## Effective hole mass and mean nearest-neighbour distance of crystals that contain titanium, calculated values

The following table reports calculated effective hole mass and mean nearest-neighbour distance for 11 crystals that contain titanium. The calculations were made with PBE, and CP2K 2026.2 was used throughout. The column of mean atomic mass is derived from the chemical formulae rather than from the calculations.

| crystal | hole mass (mₑ) | mean atomic mass (u) | mean nearest-neighbour distance (Å) |
|---|---|---|---|
| ZrTiGe2O6 (R3m) | 1.6 | 38 | 1.96 |
| BaSrTi2O6 (Fm-3m) | 1.1 | 42 | 2.16 |
| BaSrTi2O6 (Cm) | 1.5 | 42 | 2.05 |
| KTi2BiO6 (Amm2) | 1.6 | 44 | 2.00 |
| HfTiO4 (P-3m1) | 1.4 | 48 | 1.85 |
| Sr2HfTiO6 (Fm-3m) | 1.2 | 50 | 2.16 |
| Ba2ZrTiO6 (Fm-3m) | 1.2 | 51 | 2.21 |
| MgHfTiPbO6 (R3m) | 1.7 | 55 | 2.02 |
| Ba2TiPbO6 (Amm2) | 1.3 | 63 | 2.15 |
| Ba2ZrHf2TiPb2O12 (Fmmm) | 0.6 | 69 | 2.22 |
| TiPtGe (half-Heusler) | 0.6 | 105 | 2.60 |

Taken as a whole, the table shows a smaller effective hole mass for crystals whose mean nearest-neighbour distance is larger. Compare MgHfTiPbO6 and HfTiO4: the mean nearest-neighbour distance is larger for MgHfTiPbO6 (2.02 Å against 1.85 Å), whereas the effective hole mass of MgHfTiPbO6 is larger (1.7 mₑ against 1.4 mₑ). This does not follow the tendency.